The table below lists transverse speed of sound, elastic constant C13 and shear modulus for 16 crystals of space group P4/mmm, all calculated with PET-OMat-S in UPET.

| crystal | transverse speed of sound (km/s) | C13 (GPa) | shear modulus (GPa) |
|---|---|---|---|
| MnCd2 | 1.8 | 35.81 | 23.1 |
| Al3Cu2Ag | 2.0 | 86.12 | 24.7 |
| In4NiCu | 1.9 | 40.54 | 28.2 |
| TiAlAg2 | 2.1 | 99.39 | 30.2 |
| Fe6PdPt | 1.9 | 116.50 | 35.8 |
| CdSnSeO2 | 2.6 | 26.80 | 41.4 |
| ZrTaSi2 | 2.7 | 40.17 | 53.1 |
| MnAlInNi | 2.8 | 88.25 | 57.8 |
| Al5Ni3Cu2 | 3.2 | 122.16 | 60.0 |
| TiAl5AgMo | 3.6 | 83.26 | 65.0 |
| Ti2AlW | 3.0 | 93.49 | 70.5 |
| NbZnNi2 | 2.9 | 137.84 | 70.7 |
| Ta2PtW | 2.1 | 206.99 | 77.9 |
| TaAl2Co | 3.0 | 110.98 | 78.1 |
| SrRuNO2 | 3.5 | 92.95 | 79.0 |
| CoNi | 3.2 | 143.94 | 94.3 |

- On the whole, crystals with a higher transverse speed of sound also have a higher shear modulus, though not every pair follows this.
- Not every pair follows it. For Al5Ni3Cu2 the transverse speed of sound is 3.2 km/s and for Ta2PtW it is 2.1 km/s, but the shear modulus of Al5Ni3Cu2 (60.0 GPa) is lower than that of Ta2PtW (77.9 GPa).
- If we group the 3 crystals that contain copper on their own, their shear modulus averages 37.6 GPa. The others average 59.8 GPa.
- The shear modulus runs from 23.1 GPa for MnCd2 up to 94.3 GPa for CoNi.